## Formation energy and band gap for a set of crystals that contain tin

The following table gives calculated values for 8 crystals that contain tin: the formation energy and band gap, obtained with PBE in SIESTA. The mean atomic mass is not a result of the calculations. It follows directly from the chemical formula.

| crystal | formation energy (eV/atom) | band gap (eV) | mean atomic mass (u) |
|---|---|---|---|
| HfSnO4 (I4_1/amd) | -2.266 | 2.19 | 60.20 |
| SiSnPb (Cm) | 0.245 | 0.00 | 118.00 |
| ZnSnO3 (C2/m) | -1.490 | 0.42 | 46.42 |
| AuSn2BiO6 (Pmm2) | -0.944 | 0.49 | 73.94 |
| Sr2HfSnO6 (Pmna) | -2.853 | 2.20 | 56.84 |
| Cu5Au4Sn3 (P3m1) | 0.051 | 0.00 | 121.81 |
| Ge4Sn (C2/m) | 0.032 | 0.00 | 81.85 |
| TaFeSn2O6 (P4/mmm) | -1.755 | 0.00 | 57.02 |

The formation energy mostly runs against the band gap: crystals with a larger band gap generally show a lower formation energy. Not every pair follows the tendency. AuSn2BiO6 has the larger band gap (0.49 eV, compared with 0.00 eV for TaFeSn2O6), yet its formation energy is higher (-0.944 eV/atom, compared with -1.755 eV/atom).